Here we have calculated the maximum atomic spin moment, change in volume per atom and maximum gap near the Fermi level for 16 point defects in crystals that contain oxygen, using PBEsol as the method and VASP as the program, and collected the results in a table.

| crystal | crystal structure | defect | max. spin moment of an atom (μB) | change in volume (%) | max. gap near the Fermi level (eV) |
|---|---|---|---|---|---|
| SiCO4 | P2_1 | Ga-doped, cell of 24 atoms | 0.223 | 16.069 | 5.2 |
| Zr3HfO8 | P-4m2 | 16.7% Y | 0.088 | 1.946 | 4.1 |
| Mg7ZnO8 | P2/m | 14.3% Li | 0.180 | -1.296 | 4.0 |
| CaH2CClO3 | C2/m | La-doped, cell of 32 atoms | 0.113 | 2.307 | 3.1 |
| HfO2 | P2_1/c | Nb-doped, cell of 24 atoms | 0.656 | -0.330 | 3.1 |
| La3ScO6 | R3 | Hf-doped, cell of 30 atoms | 0.088 | -1.581 | 2.8 |
| ZrO2 | I4_1/amd | N-doped, cell of 30 atoms | 0.488 | 0.567 | 2.5 |
| ZnSiO3 | Ibam | 25% In | 0.205 | -10.782 | 2.4 |
| ScGaO3 | C2/m | 8.33% N | 0.526 | 1.011 | 2.2 |
| TiO2 | P6_222 | N-doped, cell of 27 atoms | 0.520 | 0.831 | 2.1 |
| Ga2O3 | C2/m | 25% Hg | 0.406 | 7.428 | 1.0 |
| TiSiO4 | P2/c | 12.5% N | 0.521 | 1.473 | 0.9 |
| Ga3InO6 | Cm | 5.56% N | 0.557 | -1.396 | 0.9 |
| TiGeO4 | Cmmm | 12.5% N | 0.568 | 2.118 | 0.4 |
| InGaZnO4 | R3m | 25% N | 0.576 | 1.378 | 0.4 |
| CrPO4 | Cmcm | 25% Sn | 2.722 | 4.026 | 0.3 |

For these crystals, the change in volume per atom varies without any clear link to the maximum atomic spin moment. It can also help to split the table into groups. The 3 crystals that contain zinc have a mean change in volume per atom of -3.567 %, while the rest have a mean of 2.651 %.